### Films with (001) faces: work function and density of states near the Fermi level

The numbers below are calculated, not measured: work function and density of states near the Fermi level for 6 films with (001) faces, obtained with r2SCAN+SOC in the unnamed code. Before these calculations, the structures had been relaxed with a different method, r2SCAN.

```
crystal       crystal structure    film  work function (eV)  DOS within 0.2 eV of the Fermi level (states/eV per atom)
NbPt8(001)               I4/mmm   5.9 Å                5.28                                                      0.959
V4Pd5(001)               I4/mmm   7.4 Å                4.33                                                      0.870
CuPSe(001)                 Pnma  10.7 Å                5.20                                                      0.476
AuSnSb(001)               P2_13  10.0 Å                4.45                                                      0.306
ThRu2B2(001)               Fddd   5.0 Å                3.15                                                      0.285
Nb4O5(001)             P4_2/nmc   7.2 Å                4.14                                                      0.247
```

As a rough rule, crystals with a higher density of states near the Fermi level here also tend to have a larger work function, though not in every case. Compare V4Pd5(001) with CuPSe(001). Although V4Pd5(001) has the higher density of states near the Fermi level, 0.870 states/eV per atom against 0.476 states/eV per atom, its work function of 4.33 eV is smaller than that of CuPSe(001), 5.20 eV. Of all the entries, ThRu2B2(001) has the smallest work function (3.15 eV), while NbPt8(001) has the largest (5.28 eV).